Point defects in crystals that contain magnesium: outward shift of the neighbours and maximum gap near the Fermi level

The table lists outward shift of the neighbours and maximum gap near the Fermi level for 11 point defects in crystals that contain magnesium, calculated with PBEsol in the unnamed code.

```
crystal,crystal structure,defect,mean outward shift of neighbours (Å),max. gap near the Fermi level (eV)
MgZn6Te2Se5,R3m,"Se vacancy (site 3 of 5), cell of 41 atoms",-0.3,0.40
MgZn4O5,I-4,"O vacancy (next to 4 Zn), cell of 39 atoms",-0.2,1.75
MgZn4Te2Se3,Cm,"Zn-on-Te antisite (next to 4 Zn), cell of 30 atoms",-0.2,0.54
Mg3Sb2,P-3m1,"Sb vacancy, cell of 44 atoms",-0.1,0.31
MgZn2O3,I-4m2,"Mg-on-Zn antisite, −2.4% biaxial strain in the (001) plane, cell of 30 atoms",0.0,1.53
MgSnO2,P2_1/m,"O vacancy (next to 3 Mg and 1 Sn), cell of 31 atoms",0.0,0.59
MgZnSe2,R-3m,"Mg vacancy, cell of 27 atoms",0.1,0.71
KMgScN2,P-4m2,"Mg vacancy, cell of 39 atoms",0.2,1.37
MgS,P6_3mc,"Mg vacancy (site 3 of 4), cell of 63 atoms",0.2,2.50
Mg4SiGeO8,I-4,"Mg vacancy, cell of 27 atoms",0.2,3.71
MgTiO3,–,"O vacancy, sheet, cell of 29 atoms",0.7,3.14
```

Crystals with a larger outward shift of the neighbours mostly have a larger maximum gap near the Fermi level as well. Compare the O vacancy in MgSnO2 and the O vacancy in MgZn4O5: outward shift of the neighbours 0.0 Å against -0.2 Å, maximum gap near the Fermi level 0.59 eV against 1.75 eV. Here the larger outward shift of the neighbours comes with a maximum gap near the Fermi level that is smaller.